## Crystals that contain gold and their volume per atom, density and Fermi velocity

The table below covers 15 crystals that contain gold. The volume per atom, density and Fermi velocity in it were calculated with revPBE, using SIESTA. Unlike the other values, the mean atomic mass doesn't come from a calculation. The formula fixes it.

```
crystal               mean atomic mass (u)  volume per atom (Å³)  density (g/cm³)  mean Fermi velocity (×10⁵ m/s)
HfAu2 (I4/mmm)                      190.81                 18.96           16.710                             3.1
Hf2Au (I4/mmm)                      184.65                 20.76           14.770                             4.9
Ni2AuPb (Heusler)                   130.39                 15.84           13.665                             4.7
Ni2AuBi (Heusler)                   130.83                 16.15           13.448                             4.6
AuPd3 (Cu3Au type)                  129.06                 16.32           13.129                             2.8
ScAu2 (I4/mmm)                      146.30                 18.91           12.845                             5.7
Ag2Au (CdI2 type)                   137.57                 18.55           12.313                            13.1
Ni2AuSn (Heusler)                   108.27                 14.98           11.997                             6.0
Ni2AuSb (Heusler)                   109.03                 15.21           11.902                             4.9
Ni2AuGe (Heusler)                    96.75                 13.75           11.681                             5.0
AuBiTeSe (R3m)                      153.13                 27.64            9.201                             6.4
Mg2NiAu (P4/mmm)                     76.07                 16.63            7.598                             6.7
Al2Au (antifluorite)                 83.64                 18.98            7.317                            11.2
Li3Au (Fm-3m)                        54.45                 15.83            5.710                             7.3
Li3Au (Cu3Au type)                   54.45                 16.00            5.650                             6.9
```

The Fermi velocity spans from 2.8 ×10⁵ m/s for AuPd3 up to 13.1 ×10⁵ m/s for Ag2Au. Now compare Fermi velocity with density: crystals with a higher Fermi velocity mostly have a lower density. If you compare Ag2Au with AuBiTeSe, it goes against the trend. Ag2Au has the higher Fermi velocity (13.1 ×10⁵ m/s against 6.4 ×10⁵ m/s), and still its density (12.313 g/cm³) is higher than that of AuBiTeSe (9.201 g/cm³). Likewise for Hf2Au and AuPd3: Hf2Au comes with the higher Fermi velocity (4.9 ×10⁵ m/s versus 2.8 ×10⁵ m/s), and still the density of Hf2Au is higher than that of AuPd3, 14.770 g/cm³ as opposed to 13.129 g/cm³. Take Ni2AuGe 5.0 ×10⁵ m/s, Ni2AuSn 6.0 ×10⁵ m/s, Ni2AuPb 4.7 ×10⁵ m/s. Only one element changes, down the group, and the Fermi velocity shows no steady rise or fall.